## Crystals of space group C2 compared by maximum atomic spin moment, density and volume per atom

The table lists maximum atomic spin moment, density and volume per atom for 8 crystals of space group C2, all computed with PBE+D3(BJ) in VASP 6.6.1.

| crystal | max. spin moment of an atom (μB) | density (g/cm³) | volume per atom (Å³) |
|---|---|---|---|
| CdCu2SnO4 | 0.5 | 5.74 | 15.275 |
| VAgP2Se6 | 1.9 | 5.13 | 22.473 |
| NiOsCl6 | 1.3 | 4.34 | 22.083 |
| GdYBr6 | 6.8 | 4.33 | 34.769 |
| NiPSeS2 | 1.1 | 4.16 | 18.599 |
| NiRhCl6 | 0.9 | 3.66 | 21.236 |
| NiRuCl6 | 1.2 | 3.56 | 21.702 |
| TiRhCl6 | 0.4 | 3.43 | 22.005 |

The largest volume per atom belongs to GdYBr6 (34.769 Å³) and the smallest to CdCu2SnO4 (15.275 Å³). A larger volume per atom usually goes with a larger maximum atomic spin moment. One exception is TiRhCl6. Its volume per atom is larger than that of NiPSeS2 (22.005 Å³ vs 18.599 Å³), but its maximum atomic spin moment is smaller (0.4 μB vs 1.1 μB).